For a first look at point defects in crystals that contain selenium, the table shows the density of states near the Fermi level and substitution energy of 17 of them, as calculated with PBEsol in VASP 6.6.1.

| crystal | crystal structure | defect | DOS within 0.4 eV of the Fermi level (states/eV per atom) | substitution energy (eV) |
|---|---|---|---|---|
| Nb3ReSe8 | – | Bi-doped, sheet, cell of 36 atoms | 0.370 | 3.4 |
| RbSr3AsSe2 | P4/mmm | Sn-doped, cell of 28 atoms | 0.331 | 1.6 |
| Li2Mg3As2Se | P4/mmm | P-doped, cell of 32 atoms | 0.251 | 1.5 |
| Bi2Se | P-3m1 | P-doped, cell of 36 atoms | 0.565 | 1.3 |
| PdSe2 | Pa-3 | Cu-doped, cell of 24 atoms | 0.561 | 0.5 |
| Cd2SnSeS2 | I4mm | Ag-doped, cell of 30 atoms | 0.176 | 0.5 |
| CuRh2Se4 | spinel | I-doped, cell of 28 atoms | 0.421 | 0.3 |
| Ir3Te4Se4 | P-1 | P-doped, cell of 33 atoms | 0.362 | 0.2 |
| Cu3AsSe4 | I-42m | I-doped, cell of 32 atoms | 0.435 | 0.2 |
| PdTeSe | P3m1 | S-doped, cell of 27 atoms | 0.410 | 0.2 |
| Ni4As3Se5 | R3 | Al-doped, cell of 24 atoms | 0.484 | 0.0 |
| TiPtTeSe3 | – | I-doped, sheet, cell of 36 atoms | 0.227 | -0.2 |
| Cd4SeS3 | R-3m | Br-doped, cell of 32 atoms | 0.065 | -0.4 |
| NiSe | NiAs type | Al-doped, cell of 32 atoms | 0.656 | -0.5 |
| TiSn2Se6 | – | I-doped, sheet, cell of 27 atoms | 0.220 | -0.7 |
| Cu3Se2 | P-42_1m | Li-doped, cell of 30 atoms | 0.554 | -1.4 |
| Cu3Ag2Se4 | P-43m | Ca-doped, cell of 36 atoms | 0.638 | -2.4 |

Of all the crystals in the table, Al-doped NiSe has the highest density of states near the Fermi level, 0.656 states/eV per atom, and Br-doped Cd4SeS3 has the lowest, 0.065 states/eV per atom. If you compare the density of states near the Fermi level with the substitution energy, no clear pattern shows up in this table. P-doped Bi2Se and Li-doped Cu3Se2 have nearly the same density of states near the Fermi level (0.565 states/eV per atom and 0.554 states/eV per atom), but clearly different values of the substitution energy: 1.3 eV and -1.4 eV. The 4 crystals that contain copper have a mean density of states near the Fermi level of 0.512 states/eV per atom. For the others, the mean is 0.360 states/eV per atom.

A quick note on the defects: they are neutral, and the energies refer to atoms exchanged with the pure elements.